# Mean nearest-neighbour distance and band gap of films that contain oxygen

Listed below are mean nearest-neighbour distance and band gap of 18 films that contain oxygen. All values were calculated with PBEsol using Quantum ESPRESSO.

| crystal | crystal structure | film | mean nearest-neighbour distance (Å) | band gap (eV) |
|---|---|---|---|---|
| Na2LiN3O6(010) | Imm2 | 10.3 Å | 1.5197 | 2.35 |
| LiAlO2(001) | P4_12_12 | 4.7 Å | 1.7348 | 3.53 |
| SiGeO4(010) | Pc | 10.2 Å | 1.6502 | 3.57 |
| HfTiO4(100) | Pmn2_1 | 5.8 Å | 1.8361 | 4.24 |
| YTaO4(001) | P2_1 | 15.9 Å | 2.0261 | 2.57 |
| Ti4SO7(100) | – | 12 Å, S at the surface | 1.8708 | 1.50 |
| TiO2(110) | rutile | 13.0 Å | 1.8635 | 2.07 |
| HfWO4(010) | Cmmm | 13.9 Å | 1.9961 | 0.00 |
| ScGaHgO4(11-20) | R3m | 5.0 Å | 1.8751 | 2.48 |
| LiTaO3(010) | Cmcm | 11.3 Å | 1.8729 | 0.00 |
| TiO(11-20) | WC type | 5.6 Å | 2.0257 | 0.00 |
| HfO2(100) | P4_2/nmc | 10.7 Å | 2.0240 | 3.79 |
| CsReO4(001) | I4_1/amd | 7.3 Å | 1.9490 | 4.40 |
| YScO3(100) | C2/m | 17.5 Å | 2.1067 | 3.74 |
| CuRhO2(10-10) | R-3m | 3.5 Å | 1.8225 | 0.00 |
| NaIO4(001) | I4_1/a | 11.7 Å | 1.9082 | 2.04 |
| SrCa3O4(010) | C2/m | 8.6 Å | 2.2963 | 1.97 |
| CoPtO2(11-20) | R-3m | 5.6 Å | 1.8750 | 0.00 |

The mean nearest-neighbour distance is largest for SrCa3O4(010) and smallest for Na2LiN3O6(010). The table shows no clear tendency connecting mean nearest-neighbour distance with band gap. For YTaO4(001) and TiO(11-20) the mean nearest-neighbour distances are nearly equal, 2.0261 Å and 2.0257 Å, while the band gaps differ clearly, 2.57 eV and 0.00 eV.